**Point defects in crystals that contain aluminium and their change in volume per atom and distance to the site's neighbours**

Each of the 8 point defects in crystals that contain aluminium below appears with its change in volume per atom and distance to the site's neighbours, computed with PBE in the unnamed code.

| crystal | crystal structure | defect | change in volume (%) | mean distance to neighbours (Å) |
|---|---|---|---|---|
| Al2HgS4 | P-42m | 12.5% Cl | 7.3 | 2.70 |
| AlGaO3 | R-3 | 7.14% Zn | 0.8 | 2.06 |
| ScAl2InO6 | R3 | Hf-doped, cell of 40 atoms | 0.9 | 2.13 |
| VAl3 | I4/mmm | In-doped, cell of 36 atoms | 1.5 | 2.82 |
| AlPt | P2_13 | 6.25% Ga | 0.2 | 2.65 |
| Al2Ru | Fddd | Re-doped, cell of 24 atoms | 0.6 | 2.66 |
| Al5W | P6_322 | In-doped, cell of 36 atoms | 1.4 | 2.86 |
| ScAlIn2N4 | P-42m | Si-doped, cell of 32 atoms | -0.3 | 1.80 |

Of all entries, Al2HgS4 with 12.5% Cl has the largest change in volume per atom (7.3 %) and Si-doped ScAlIn2N4 the smallest (-0.3 %). On the whole, the change in volume per atom follows the distance to the site's neighbours, with a larger distance to the site's neighbours usually accompanied by a larger change in volume per atom. This does not hold for AlPt with 6.25% Ga and AlGaO3 with 7.14% Zn. The distance to the site's neighbours of AlPt with 6.25% Ga is larger (2.65 Å against 2.06 Å), while its change in volume per atom is smaller (0.2 % against 0.8 %). Al2HgS4 with 12.5% Cl and Re-doped Al2Ru have nearly the same distance to the site's neighbours (2.70 Å and 2.66 Å) but clearly different values of change in volume per atom (7.3 % and 0.6 %).